### Band gaps of crystals of four elements

The table lists the band gaps of 10 crystals of four elements. The values were calculated with PBE0+D3(BJ) in the unnamed code. The calculations used structures relaxed beforehand with PBEsol. The mean atomic mass is not a calculated result. It follows from the chemical formula.

| crystal | structure | mean atomic mass (u) | band gap (eV) |
|---|---|---|---|
| Ba2ZrSnO6 | P4/mmm | 58.1 | 4.79 |
| KY2CuS4 | Cmcm | 51.1 | 2.58 |
| Ba2ZrTiO6 | Fm-3m | 51.0 | 4.67 |
| Sr2HfTiO6 | Pmm2 | 49.8 | 4.84 |
| NaY2CuS4 | Cmcm | 49.1 | 2.55 |
| YAlInN3 | P3m1 | 45.5 | 3.38 |
| BaSrTi2O6 | R3m | 41.7 | 4.38 |
| Sc2Ga5InN8 | P-42m | 41.6 | 3.96 |
| MgHfTiO5 | Amm2 | 41.3 | 5.58 |
| ZrTiGe2O8 | Immm | 34.4 | 3.87 |

Of the crystals in the table, MgHfTiO5 has the largest band gap, at 5.58 eV. NaY2CuS4 has the smallest, at 2.55 eV. No clear link between the mean atomic mass and the band gap appears in these data. The 3 crystals that contain yttrium have a mean band gap of 2.84 eV. The others have a mean of 4.58 eV. A similar mean atomic mass does not mean a similar band gap. KY2CuS4 and Ba2ZrTiO6 have a mean atomic mass of 51.1 u and 51.0 u, but a band gap of 2.58 eV and 4.67 eV.